## Band gap and volume per atom for crystals that contain fluorine

The table below lists the band gap and volume per atom of 8 crystals that contain fluorine, calculated with PBE in SIESTA. Unlike the other columns, the mean atomic mass follows from the formula alone and was not calculated.

| crystal | structure | band gap (eV) | volume per atom (Å³) | mean atomic mass (u) |
|---|---|---|---|---|
| CaClF | P6_3/mmc | 5.643 | 18.453 | 32 |
| Ca4BrClF6 | Pm | 5.024 | 18.108 | 32 |
| Rb2MnF6 | Fm-3m | 2.672 | 17.720 | 38 |
| SnPbF4 | P4/mmm | 3.210 | 17.217 | 67 |
| CaF2 | Pnnm | 6.679 | 16.506 | 26 |
| TaNbO4F2 | Pmmm | 1.026 | 15.513 | 47 |
| Ca2PbF6 | P-3m1 | 4.865 | 15.378 | 45 |
| Nb2O2F3 | C2/c | 0.000 | 13.149 | 39 |

The band gap ranges from 0.000 eV for Nb2O2F3 to 6.679 eV for CaF2. Crystals with a larger band gap mostly have a lower mean atomic mass. This does not hold for SnPbF4 and Nb2O2F3. The band gap of SnPbF4 is larger (3.210 eV against 0.000 eV), while its mean atomic mass is higher (67 u against 39 u). A mean band gap of 5.553 eV holds for the 4 crystals that contain calcium, against 1.727 eV for all others.